Data set of minimum optical phonon frequency, maximum zone-centre phonon frequency without LO shift and density for crystals of space group Pmm2

Each row of the table is one of 8 crystals of space group Pmm2, and the columns give the minimum optical phonon frequency, maximum zone-centre phonon frequency without LO shift and density. All values come from calculations with PBEsol, run in GPAW 26.7.0.

| crystal | min. optical phonon at Γ (cm⁻¹) | max. phonon at Γ, no LO shift (cm⁻¹) | density (g/cm³) |
|---|---|---|---|
| GeSnTeSe | 32.4 | 158 | 6.0 |
| Ge7Pb | 39.1 | 279 | 6.0 |
| AlGaIn2Sb4 | 41.1 | 301 | 5.4 |
| AlGaIn2As4 | 51.9 | 340 | 5.1 |
| SiGe2Pb | 49.6 | 342 | 6.1 |
| Al4SbAs3 | 64.8 | 371 | 3.9 |
| NaYSO | 102.4 | 431 | 3.0 |
| HfNbN2 | 164.5 | 556 | 11.2 |

Comparing the minimum optical phonon frequency with the density across the table, no clear pattern appears. The density ranges from 3.0 g/cm³ for NaYSO to 11.2 g/cm³ for HfNbN2.